This table holds the minimum optical phonon frequency, mean nearest-neighbour distance and formation energy that I calculated for 13 crystals that contain tantalum. The calculations were done with PET-MAD-S 1.6 in UPET. I derived the mean atomic mass from each formula. It is not a calculated result.

| crystal | mean atomic mass (u) | min. optical phonon at Γ (cm⁻¹) | mean nearest-neighbour distance (Å) | formation energy (eV/atom) |
|---|---|---|---|---|
| TaMo2 (I4/mmm) | 124.3 | 142.4 | 2.7426 | -0.155 |
| Ta2Br (C2/m) | 147.3 | 36.6 | 2.6922 | 0.044 |
| Sr2Ta2GaIr4 (C2/m) | 152.9 | 72.3 | 2.6702 | -0.534 |
| TiTaNb2Si4 (Pmm2) | 65.9 | -85.0 | 2.5948 | -0.357 |
| TaMoAs3 (C2/m) | 100.3 | 85.5 | 2.5333 | -0.398 |
| Ta2CuAgS6 (Cmmm) | 72.6 | -118.6 | 2.4653 | -0.504 |
| ZrHfTa2S8 (P422) | 74.0 | -68.1 | 2.4250 | -1.174 |
| LiTaS2 (P6_3/mmc) | 63.0 | -148.4 | 2.3190 | -1.242 |
| Ta6NbC7 (R-3m) | 90.2 | 60.9 | 2.2290 | -0.729 |
| Sc2TaSbN4 (P-6m2) | 56.1 | -110.1 | 2.2269 | -1.204 |
| TiTa3WC5 (Imm2) | 83.5 | -57.6 | 2.1985 | -0.638 |
| Ca2YTaF12 (C222) | 36.1 | -41.9 | 2.0887 | -4.022 |
| TaN (wurtzite) | 97.5 | 112.0 | 1.9669 | -0.927 |

The mean atomic mass and the minimum optical phonon frequency tend to rise together: a higher mean atomic mass usually comes with a higher minimum optical phonon frequency. Ta2CuAgS6 and Ca2YTaF12 are an exception. Ta2CuAgS6 has the higher mean atomic mass (72.6 u against 36.1 u). Yet its minimum optical phonon frequency is lower, at -118.6 cm⁻¹ against -41.9 cm⁻¹. I also find the tendency broken by Ta2Br and TaN. The mean atomic mass of Ta2Br is higher, 147.3 u compared with 97.5 u, but its minimum optical phonon frequency of 36.6 cm⁻¹ is lower than the 112.0 cm⁻¹ of TaN. For the 3 crystals that contain sulfur, the minimum optical phonon frequency averages -111.7 cm⁻¹. For all other crystals in the table it averages 21.5 cm⁻¹. Of all the crystals, TaMo2 has the highest minimum optical phonon frequency, at 142.4 cm⁻¹, and LiTaS2 has the lowest, at -148.4 cm⁻¹. Where the phonon table shows a negative frequency, the mode is in fact imaginary. This tells me the structure cannot remain stable in this form.